The refractive index and minimum direct gap of crystals that contain silicon from calculation

Calculated values of refractive index and minimum direct gap for 10 crystals that contain silicon are collected in the table. All calculations used PBE and were run in VASP 6.6.1.

| crystal | long-wavelength refractive index | minimum direct gap (eV) |
|---|---|---|
| Si5GeC6 (P31m) | 2.696 | 2.380 |
| Zr2SiGeO8 (Cmm2) | 2.195 | 2.467 |
| ZrSi2N4 (I-42d) | 2.611 | 3.181 |
| SiPbO3 (cubic perovskite) | 2.438 | 3.278 |
| SnSiO4 (I-4) | 1.616 | 3.371 |
| Zr2TiSiO8 (I-4m2) | 2.167 | 3.505 |
| SiGe3O8 (C2) | 1.646 | 3.614 |
| HfSi3O8 (P3) | 1.500 | 5.010 |
| MgSiO3 (R32) | 1.806 | 5.075 |
| SiO2 (I-42d) | 1.483 | 5.711 |

- Crystals with a higher refractive index tend to have a smaller minimum direct gap.
- MgSiO3 is an exception: its refractive index is higher than that of SnSiO4 (1.806 against 1.616), yet its minimum direct gap is larger (5.075 eV against 3.371 eV).
- The smallest minimum direct gap, 2.380 eV, belongs to Si5GeC6, and the largest, 5.711 eV, to SiO2.